## Computed minimum direct gap and ionisation energy of films with (101) faces

Below you find the minimum direct gap and ionisation energy for 12 films with (101) faces. The numbers are calculated values. We used PBEsol in VASP.

```
crystal,crystal structure,film,minimum direct gap (eV),ionisation energy (eV)
ScVO4(101),I4_1/a,13.2 Å,2.50,6.6
HfO2(101),P4_2/nmc,5.8 Å,4.44,6.6
ZnGa2S4(101),–,"9 Å, S at the surface",2.09,6.3
PtS(101),P4_2/mmc,18.1 Å,0.45,5.4
SiO2(101),rutile,9.0 Å,3.79,7.1
RbInTe2(101),–,"8 Å, Rb at the surface",1.50,4.6
LaBiTeO2(101),–,"8 Å, La at the surface",1.37,2.4
In2CdSe4(101),I-42m,5.2 Å,1.55,6.2
Li3Mg4CuN4(101),–,"12 Å, Cu at the surface",1.14,3.5
InTe(101),I4/mcm,8.1 Å,0.54,4.3
HfGeO4(101),I4_1/a,4.4 Å,3.63,7.1
RbIn3Au2Te6(101),–,"8 Å, Au at the surface",1.33,5.2
```

Of all crystals here, HfO2(101) has the largest minimum direct gap: 4.44 eV. PtS(101) has the smallest minimum direct gap: 0.45 eV. In most cases a higher ionisation energy goes with a larger minimum direct gap. Take PtS(101) and LaBiTeO2(101). The ionisation energy of PtS(101) is higher, 5.4 eV against 2.4 eV. But its minimum direct gap is smaller, 0.45 eV against 1.37 eV. The same happens with HfGeO4(101) and HfO2(101). HfGeO4(101) has a higher ionisation energy than HfO2(101) (7.1 eV vs. 6.6 eV). But the minimum direct gap of HfGeO4(101) is smaller: 3.63 eV vs. 4.44 eV. The 5 crystals that contain oxygen have a mean minimum direct gap of 3.15 eV. For the others the mean is 1.23 eV.